### Crystals of space group F-43m: calculated density of states near the Fermi level and Fermi velocity

The density of states near the Fermi level and Fermi velocity of 10 crystals of space group F-43m are tabulated below. I obtained them from calculations with LDA, carried out in FLEUR MaX-R8.1. The geometries come from an earlier relaxation with PBEsol. The column with the mean atomic mass comes from the formula alone.

| crystal | DOS within 0.2 eV of the Fermi level (states/eV per atom) | mean Fermi velocity (×10⁵ m/s) | mean atomic mass (u) |
|---|---|---|---|
| InCu2Ag | 0.26 | 12.90 | 87.4 |
| AlAgPtRu | 0.93 | 3.32 | 107.8 |
| Li2GaRh | 0.33 | 7.73 | 46.6 |
| Li2CuGe | 0.26 | 9.38 | 37.5 |
| AlCuAgRh | 0.44 | 6.87 | 75.3 |
| Li2GaPd | 0.36 | 8.58 | 47.5 |
| NiCu2Pt | 1.02 | 2.09 | 95.2 |
| Li2InPd | 0.37 | 8.87 | 58.8 |
| AlCuAgPt | 0.31 | 10.77 | 98.4 |
| Li2InAg | 0.32 | 10.34 | 59.1 |

I see a tendency for the Fermi velocity to run against the density of states near the Fermi level: where the density of states near the Fermi level is higher, the Fermi velocity is mostly lower. I find that Li2InPd and Li2GaRh break the tendency. Li2InPd has the higher density of states near the Fermi level (0.37 states/eV per atom to 0.33 states/eV per atom), while its Fermi velocity, 8.87 ×10⁵ m/s, is higher than that of Li2GaRh, 7.73 ×10⁵ m/s. Mean density of states near the Fermi level: 0.75 states/eV per atom for the 3 crystals that contain platinum, 0.33 states/eV per atom for the others.